# Band gaps across crystals of space group P-4m2 that contain tellurium

The table lists the band gaps of 8 crystals of space group P-4m2 that contain tellurium, calculated with WC in FLEUR. Before these calculations, the crystal structures were relaxed with PBEsol. Mean atomic masses come from the chemical formulas, not from the calculations.

```
crystal     mean atomic mass (u)  band gap (eV)
CdHg3Te4                   153.1          0.000
HgCdTe2                    142.1          0.000
NaAgHgTe2                  117.3          0.000
Hg2TeSe                    151.9          0.000
ZnPbTe2                    131.9          0.145
Zn2TeS                      72.6          0.864
MgZnCd2Te4                 103.1          1.080
MgCdTe2                     98.0          1.400
```

On the whole, entries whose mean atomic mass is higher show a smaller band gap. ZnPbTe2 runs against this trend: its mean atomic mass is higher than that of NaAgHgTe2 (131.9 u against 117.3 u), yet its band gap, at 0.145 eV, is larger than the 0.000 eV of NaAgHgTe2.